Listed below are band gap, electron affinity and surface energy of 7 films that contain tellurium. All values were calculated with PBEsol using SIESTA.

```
crystal,crystal structure,film,band gap (eV),electron affinity (eV),surface energy (J/m²)
Cs2TeCl6(111),Fm-3m,18.1 Å,2.46,3.696,0.09
HgZnTe2(11-20),P3m1,9.0 Å,1.66,3.583,0.25
CdTe(10-10),wurtzite,7.9 Å,1.56,3.791,0.25
GeTe(001),rock salt,8.5 Å,0.41,3.990,0.34
ZnTe(110),zinc blende,6.4 Å,1.59,3.669,0.39
Ge3SnTe4(010),Cm,10.6 Å,0.44,4.168,0.42
HfPt2TeSe5(010),Cm,3.8 Å,0.49,4.850,0.64
```

Crystals with a larger band gap mostly have a smaller electron affinity. An exception is HfPt2TeSe5(010). Its band gap, 0.49 eV, is larger than that of GeTe(001), 0.41 eV, but its electron affinity, 4.850 eV, is larger than the 3.990 eV of GeTe(001).